# Mean nearest-neighbour distance, minimum optical phonon frequency and formation energy of crystals of space group Pm that contain molybdenum

Below are mean nearest-neighbour distance, minimum optical phonon frequency and formation energy of 11 crystals of space group Pm that contain molybdenum, calculated with SevenNet-l3i5 using SevenNet 0.13.0.

| crystal | mean nearest-neighbour distance (Å) | min. optical phonon at Γ (cm⁻¹) | formation energy (eV/atom) |
|---|---|---|---|
| Ti3MoSi4 | 2.482 | 140.8 | -0.71 |
| Ti4W3MoSi8 | 2.491 | 80.6 | -0.46 |
| HfTiMo2Si8 | 2.510 | 90.8 | -0.49 |
| Hf2TiMoSi4 | 2.523 | 102.6 | -0.70 |
| TiCo3Ru3Mo | 2.549 | 64.7 | -0.15 |
| TaCo3Ru3Mo | 2.555 | 58.5 | -0.13 |
| NbCo3Ru3Mo | 2.567 | 65.1 | -0.09 |
| Co3Ru3WMo | 2.568 | 56.0 | -0.07 |
| TiNiMo2Ge8 | 2.576 | 59.0 | -0.18 |
| Cu2Ir2W3Mo | 2.691 | 57.7 | 0.03 |
| NbPt4W6Mo | 2.693 | 44.5 | -0.14 |

Where the minimum optical phonon frequency is higher, the formation energy is mostly lower. NbCo3Ru3Mo and TiNiMo2Ge8 go against this: NbCo3Ru3Mo has the higher minimum optical phonon frequency (65.1 cm⁻¹ vs 59.0 cm⁻¹), yet its formation energy is higher (-0.09 eV/atom vs -0.18 eV/atom). For the 4 entries that contain silicon, the formation energy averages -0.59 eV/atom. The remaining ones average -0.10 eV/atom. The highest formation energy belongs to Cu2Ir2W3Mo (0.03 eV/atom) and the lowest to Ti3MoSi4 (-0.71 eV/atom). Whether every crystal here can actually be made is not something these calculations tell you. Some are purely hypothetical.